## Calculated formation energy, volume per atom, maximum atomic spin moment and lattice parameter c of crystals of space group P4/n

Using VASP with PBE, I obtained formation energy, volume per atom, maximum atomic spin moment and lattice parameter c for 7 crystals of space group P4/n. These are listed in the table. I keep in mind that PBE usually gives slightly too large volumes and therefore slightly too low densities.

| crystal | formation energy (eV/atom) | volume per atom (Å³) | max. spin moment of an atom (μB) | c (Å) |
|---|---|---|---|---|
| Hf5CrSb9 | −0.334 | 23.5 | 3.18 | 8.604 |
| ZrHf4FeAs9 | −0.724 | 18.6 | 1.57 | 8.152 |
| ZrHf4CoBi9 | −0.083 | 25.6 | 0.00 | 8.892 |
| Zr5NiSb9 | −0.567 | 23.3 | 0.00 | 8.792 |
| Sc5NiSb9 | −0.558 | 23.7 | 0.00 | 8.968 |
| Zr5MnSb9 | −0.498 | 23.7 | 3.31 | 8.710 |
| Sc5FeSb9 | −0.492 | 23.9 | 2.13 | 8.934 |

In most cases I see a larger volume per atom go along with a larger lattice parameter c. Sc5NiSb9 and ZrHf4CoBi9 are an exception. Sc5NiSb9 has the larger lattice parameter c (8.968 Å against 8.892 Å). Yet its volume per atom is smaller, at 23.7 Å³ against 25.6 Å³.